### Elastic constant C12, elastic constant C33, mean nearest-neighbour distance and Young's modulus in crystals that contain aluminium

The table lists the calculated elastic constant C12, elastic constant C33, mean nearest-neighbour distance and Young's modulus of 19 crystals that contain aluminium, obtained with PET-OMAD-S+D3(BJ) in UPET.

```
crystal             C12 (GPa)  C33 (GPa)  mean nearest-neighbour distance (Å)  Young's modulus (GPa)
Al3GaTe2SeS (P3m1)         24      39.64                                2.483                  41.66
Al4Se3S (P3m1)             31      52.21                                2.401                  57.36
AlGa2Sb3 (P3m1)            36     102.02                                2.617                  69.02
AlIn4As5 (R3m)             43     111.46                                2.553                  69.54
AlGa2Sb3 (I-4m2)           24      77.85                                2.619                  69.99
GaAlSb2 (P-4m2)            23      78.75                                2.623                  71.51
Al2GaSb2As (I-4m2)         27      84.55                                2.539                  77.43
AlGa2As3 (I-4m2)           28     102.13                                2.430                  94.43
AlGa2As2P (I-4m2)          33     108.34                                2.388                  97.99
AlP (wurtzite)             65     165.56                                2.347                 104.75
AlGa2P3 (I-4m2)            36     124.19                                2.337                 112.47
AlGa2P3 (P3m1)             56     162.80                                2.336                 112.57
AlGa3P4 (P-4m2)            35     124.18                                2.336                 113.19
ScAl2InN4 (P-42m)         139     252.96                                1.956                 186.80
AlGa2N3 (P3m1)            124     392.21                                1.907                 265.64
AlN (wurtzite)            139     370.43                                1.880                 298.14
YScAlN3 (P3m1)            127     429.13                                2.190                 321.99
YAl4N5 (I4/m)             140     357.39                                1.971                 379.28
Sc2Al3GaN6 (P3m1)         125     520.30                                2.075                 403.33
```

Of the crystals listed, Sc2Al3GaN6 has the highest elastic constant C33 (520.30 GPa) and Al3GaTe2SeS the lowest elastic constant C33 (39.64 GPa). Crystals with a higher Young's modulus generally have a higher elastic constant C33. Although the Young's modulus of Al2GaSb2As is higher than that of AlIn4As5 (77.43 GPa against 69.54 GPa), its elastic constant C33 is lower (84.55 GPa against 111.46 GPa). The elastic constant C33 averages 387.07 GPa among the 6 crystals that contain nitrogen and 102.59 GPa among the rest. Along AlGa2P3 (I-4m2) 124.19 GPa, AlGa2As3 102.13 GPa, AlGa2Sb3 (I-4m2) 77.85 GPa, with one element descending its group, the elastic constant C33 drops at every step.